**Calculated band gap and electron affinity of films that contain calcium**

Here you find 11 films that contain calcium with their band gap and electron affinity, each calculated with PBE+D3(BJ) in VASP. The structures come from an earlier relaxation with PBE, not with the method used here.

| crystal | crystal structure | film | band gap (eV) | electron affinity (eV) |
|---|---|---|---|---|
| CaZn2Sb2(10-11) | – | 14 Å, Zn at the surface | 0.32 | 3.6 |
| CaAl2SiPb(11-20) | P3m1 | 8.7 Å | 0.20 | 3.5 |
| Ca4LiGaAs4(010) | Cm | 4.2 Å | 1.04 | 3.4 |
| Ca2Zn3SnSb4(10-11) | – | 14 Å, Sn at the surface | 0.35 | 3.3 |
| CaHCl(11-20) | P6_3/mmc | 3.8 Å | 3.08 | 2.5 |
| SrCaGe(001) | Pnma | 18.4 Å | 0.15 | 2.4 |
| SrCaTeS(11-20) | R3m | 8.8 Å | 2.03 | 2.4 |
| CaO(110) | rock salt | 10.2 Å | 2.21 | 1.4 |
| CaF2(010) | Pnma | 7.3 Å | 6.56 | 1.4 |
| SrCa2F6(110) | Immm | 13.0 Å | 6.48 | 1.4 |
| BaCaF4(11-20) | R-3m | 8.4 Å | 5.51 | 0.9 |

CaF2(010) has the largest band gap in the table, 6.56 eV, and SrCaGe(001) has the smallest, 0.15 eV. The electron affinity and the band gap mostly move in opposite directions: where the electron affinity is larger, the band gap is usually smaller. Compare Ca4LiGaAs4(010) and SrCaGe(001): the electron affinity is 3.4 eV for Ca4LiGaAs4(010) and 2.4 eV for SrCaGe(001), while the band gap is 1.04 eV and 0.15 eV. So Ca4LiGaAs4(010) has the larger electron affinity but a larger band gap. Averaged over the 3 crystals that contain fluorine, the band gap comes to 6.18 eV. The other crystals give a mean of 1.17 eV.